### Mean nearest-neighbour distance and density for a set of crystals of space group R3m

Below are mean nearest-neighbour distance and density for 12 crystals of space group R3m. These are calculated values, obtained with r2SCAN in VASP 6.6.1. Unlike the other columns, the mean atomic mass follows directly from the formula.

```
crystal    mean atomic mass (u)  mean nearest-neighbour distance (Å)  density (g/cm³)
InTlSe2                     119                                 2.91            7.265
Hg6PbS7                     117                                 2.58            7.099
InCdSbSe                    107                                 2.71            5.513
Ge5Sn4Pb                    105                                 2.62            5.882
Hf5AlSiC3                    98                                 2.39           10.691
In2Au2C3                     94                                 2.11            9.290
HfMoSiC                      79                                 2.29            9.178
HfV4CN4                      45                                 2.08            8.001
Si12Ge3Sn                    42                                 2.38            3.272
Si7Sn                        39                                 2.38            3.010
Sr3VPO8                      36                                 1.82            4.477
MoSi7C8                      24                                 1.89            3.788
```

Of all crystals listed, InTlSe2 has the largest mean nearest-neighbour distance (2.91 Å) and Sr3VPO8 the smallest (1.82 Å). Where the mean atomic mass is higher, the mean nearest-neighbour distance is mostly larger too. An exception: In2Au2C3 has a higher mean atomic mass than Si12Ge3Sn (94 u against 42 u), yet its mean nearest-neighbour distance of 2.11 Å is smaller than the 2.38 Å of Si12Ge3Sn.